**Computed distance to the site's neighbours, maximum gap near the Fermi level and change in volume per atom for selenium-doped crystals**

We calculated the distance to the site's neighbours, maximum gap near the Fermi level and change in volume per atom of 9 selenium-doped crystals with PBEsol in Quantum ESPRESSO and list the results below.

```
crystal   crystal structure                                                               defect  mean distance to neighbours (Å)  max. gap near the Fermi level (eV)  change in volume (%)
CaF2               fluorite                                           Se-doped, cell of 24 atoms                           2.6261                               4.621                   9.2
Ge3N4                 I-43d                                           Se-doped, cell of 28 atoms                           2.3385                               0.767                   6.5
GaN                wurtzite                                           Se-doped, cell of 36 atoms                           2.3474                               1.519                   5.2
GaAl3N4               P-43m                                           Se-doped, cell of 32 atoms                           2.3456                               1.945                   5.1
Cs4IClF2               P4/m                                           Se-doped, cell of 32 atoms                           3.6648                               3.006                   1.8
RbCl                   Cmmm  Se-doped, −1.2% biaxial strain in the (110) plane, cell of 32 atoms                           3.4243                               3.410                   1.4
ZnS                  P6_3mc                                           Se-doped, cell of 48 atoms                           2.4099                               2.031                   0.7
AlP                    Imm2    Se-doped, −1% biaxial strain in the (110) plane, cell of 32 atoms                           2.5210                               1.182                   0.4
BaBrF                P4/nmm                                           Se-doped, cell of 24 atoms                           3.3666                               3.544                   0.4
```

Ordered by maximum gap near the Fermi level, the crystals fall roughly into the same order of distance to the site's neighbours. Se-doped CaF2 is an exception: its maximum gap near the Fermi level is larger than that of Se-doped Cs4IClF2 (4.621 eV against 3.006 eV), yet its distance to the site's neighbours is smaller (2.6261 Å against 3.6648 Å).